Calculated band gap and effective electron mass of crystals that contain nitrogen

For 15 crystals that contain nitrogen, we collect here the band gap and effective electron mass as obtained from r2SCAN+D3(BJ) calculations carried out in the unnamed code.

```
crystal            band gap (eV)  electron mass (mₑ)
H4C8N (P-1)                 1.53                2.13
YSc2InN4 (P2/m)             1.19                0.33
YScInN3 (P3m1)              1.54                0.49
AlN (wurtzite)              4.96                0.31
Ga3AlN4 (Pm)                2.95                0.22
Al2GaB3N6 (P-6m2)           1.25                0.87
H4C9SN2 (C2/m)              0.69                1.73
H2C4NO (P2_1/c)             3.32                2.90
FeSn2C6N6 (P-3)             3.81                1.93
C8NCl4 (P-1)                1.25                3.72
Y3AlN4 (Pm)                 2.21                0.36
HgH4C3Br2N (P-1)            2.79                1.40
H4CN2O (P2_12_12)           6.01                0.95
H4SeCN2 (Pnma)              3.31                1.43
SeC2S2N2 (Pnma)             2.36                0.78
```

The effective electron mass does not follow the band gap in any recognizable way across these crystals. With band gaps of 1.53 eV and 1.54 eV, H4C8N and YScInN3 are almost alike in this respect, but their effective electron masses, 2.13 mₑ and 0.49 mₑ, are clearly apart. The band gap ranges from 0.69 eV for H4C9SN2 to 6.01 eV for H4CN2O.